The following table gives calculated density of states near the Fermi level, Fermi velocity and density for 10 crystals of space group R3m. The calculations used PBE and were carried out in VASP.

| crystal | DOS within 0.2 eV of the Fermi level (states/eV per atom) | mean Fermi velocity (×10⁵ m/s) | density (g/cm³) |
|---|---|---|---|
| TiMoN2 | 0.56 | 3.17 | 5.83 |
| SnPbAsP | 0.46 | 6.81 | 5.91 |
| CdRuAsP | 0.71 | 4.16 | 6.03 |
| BSbN2 | 0.24 | 4.78 | 6.09 |
| NbVPC | 0.60 | 3.37 | 6.14 |
| TaZnSb2 | 0.81 | 2.11 | 6.70 |
| HgGeBiAs | 0.57 | 3.44 | 7.29 |
| InAgSn | 0.44 | 10.30 | 7.82 |
| HfMoC2 | 0.55 | 2.69 | 8.68 |
| HgPtAs2 | 0.53 | 6.08 | 8.92 |

The Fermi velocity spans a range from 2.11 ×10⁵ m/s for TaZnSb2 up to 10.30 ×10⁵ m/s for InAgSn. The table shows an inverse tendency between Fermi velocity and density of states near the Fermi level. A higher Fermi velocity mostly comes with a lower density of states near the Fermi level. CdRuAsP and HfMoC2 go against this tendency. The Fermi velocity of CdRuAsP (4.16 ×10⁵ m/s) is higher than that of HfMoC2 (2.69 ×10⁵ m/s), yet its density of states near the Fermi level (0.71 states/eV per atom) is higher than the density of states near the Fermi level of HfMoC2 (0.55 states/eV per atom).